Computed band gap and mean nearest-neighbour distance for films that contain oxygen

Calculations with r2SCAN in VASP gave the band gap and mean nearest-neighbour distance of 9 films that contain oxygen, which are listed in the table.

```
crystal,crystal structure,film,band gap (eV),mean nearest-neighbour distance (Å)
LaOF(0001),R-3m,20.1 Å,4.530,2.458
HfNbNO3(100),P2_1,14.9 Å,2.923,1.987
MgO(110),rock salt,10.4 Å,2.674,2.042
CeO2(111),fluorite,6.3 Å,2.072,2.308
SnO2(001),Fd-3m,4.5 Å,1.767,2.042
Sr2PdO3(010),Immm,8.0 Å,0.365,2.169
CdO(001),rock salt,7.1 Å,0.271,2.355
Ba2IrO4(001),I4/mmm,6.6 Å,0.000,2.247
Ag3O4(010),P2_1/c,4.6 Å,0.000,2.002
```

In this set, the mean nearest-neighbour distance did not follow the band gap in any clear way.